Calculated minimum direct gap, electron affinity and ionisation energy for 12 films with (11-20) faces that contain phosphorus follow. Method: LDA, program: SIESTA. These calculations start from structures relaxed with PBEsol.

| crystal | crystal structure | film | minimum direct gap (eV) | electron affinity (eV) | ionisation energy (eV) |
|---|---|---|---|---|---|
| Al2AsP(11-20) | R3m | 13.8 Å | 1.187 | 4.703 | 5.527 |
| GaBP2(11-20) | P3m1 | 3.5 Å | 1.247 | 4.474 | 5.661 |
| ZnGeAsP(11-20) | R3m | 3.9 Å | 1.247 | 4.420 | 5.558 |
| AlGaPN(11-20) | R3m | 6.9 Å | 0.655 | 4.260 | 4.888 |
| In2AsP(11-20) | R3m | 10.6 Å | 0.907 | 4.185 | 5.093 |
| GaAlP2(11-20) | P3m1 | 9.6 Å | 1.836 | 4.061 | 5.606 |
| AlGaSbP(11-20) | P3m1 | 8.2 Å | 1.255 | 3.940 | 5.120 |
| GaInP2(11-20) | P3m1 | 4.0 Å | 1.885 | 3.869 | 5.676 |
| Ga3In2P5(11-20) | R3m | 4.0 Å | 1.958 | 3.864 | 5.634 |
| Ga2AsP(11-20) | R3m | 3.9 Å | 1.936 | 3.784 | 5.456 |
| Al3In2AsP4(11-20) | R3m | 4.0 Å | 2.106 | 3.749 | 5.734 |
| NaLi5P2(11-20) | P3m1 | 6.5 Å | 0.926 | 2.287 | 3.213 |

Of all entries, Al3In2AsP4(11-20) shows the largest minimum direct gap (2.106 eV) and AlGaPN(11-20) the smallest (0.655 eV). As a rule, the minimum direct gap is larger in crystals whose ionisation energy is higher. The tendency does not hold for GaBP2(11-20) and Ga2AsP(11-20). Despite a higher ionisation energy (5.661 eV against 5.456 eV), GaBP2(11-20) has a smaller minimum direct gap, 1.247 eV against 1.936 eV. For the 4 crystals that contain indium, the mean minimum direct gap comes to 1.714 eV. The other crystals give 1.286 eV. GaBP2(11-20) (5.661 eV) and Al3In2AsP4(11-20) (5.734 eV) are close in ionisation energy, yet their minimum direct gap is 1.247 eV and 2.106 eV.